Calculated density, Fermi velocity, density of states near the Fermi level and volume per atom for crystals that contain niobium

For 6 crystals that contain niobium, the density, Fermi velocity, density of states near the Fermi level and volume per atom were obtained from RPBE calculations carried out in Quantum ESPRESSO, and the results are compiled below.

| crystal | structure | density (g/cm³) | mean Fermi velocity (×10⁵ m/s) | DOS within 0.2 eV of the Fermi level (states/eV per atom) | volume per atom (Å³) |
|---|---|---|---|---|---|
| NbRu | CsCl type | 9.9 | 3.077 | 1.657 | 16.2 |
| TaNbC2 | P-6m2 | 10.5 | 3.370 | 0.857 | 11.8 |
| NbN | rock salt | 8.1 | 8.500 | 0.465 | 10.9 |
| TaNbN | P3m1 | 11.5 | 5.961 | 0.421 | 13.8 |
| NbC | rock salt | 7.7 | 7.951 | 0.376 | 11.4 |
| TaNbP2 | P-6m2 | 8.6 | 3.326 | 0.183 | 16.2 |

Crystals with a higher Fermi velocity tend to show a smaller volume per atom. This tendency is not followed by TaNbN and TaNbC2. Although the Fermi velocity of TaNbN is higher (5.961 ×10⁵ m/s against 3.370 ×10⁵ m/s), its volume per atom of 13.8 Å³ is larger than the 11.8 Å³ of TaNbC2. Although the Fermi velocities of TaNbC2 and TaNbP2 are almost equal, at 3.370 ×10⁵ m/s and 3.326 ×10⁵ m/s, their volumes per atom differ markedly, at 11.8 Å³ and 16.2 Å³.